Table of distance to the site's neighbours and change in volume per atom, point defects in crystals that contain carbon

Calculated values of distance to the site's neighbours and change in volume per atom for 9 point defects in crystals that contain carbon follow. Method: SevenNet-0. Program: SevenNet.

```
crystal,crystal structure,defect,mean distance to neighbours (Å),change in volume (%)
Si3GeSn2C4,R3m,"As-doped, cell of 30 atoms",2.48,3.0
TaNbCN,P3m1,"11.1% F, −2.4% biaxial strain in the (0001) plane",2.64,0.5
Zr2CN,R-3m,25% B,2.37,1.4
SiSn5C6,P31m,"B-doped, cell of 36 atoms",2.24,0.5
Rb2PdC2,P-3m1,"P-doped, −0.75% biaxial strain in the (0001) plane, cell of 30 atoms",1.59,2.0
TiSiC2,P6_3mc,"Sc-doped, cell of 32 atoms",2.16,1.2
TaSi2C3,P3m1,"Sc-doped, cell of 48 atoms",2.17,0.4
SiC,wurtzite,"N-doped, cell of 48 atoms",1.90,-0.4
Na2PdC2,P-3m1,"P-doped, cell of 30 atoms",1.59,3.9
```

The distance to the site's neighbours and the change in volume per atom show no consistent connection here.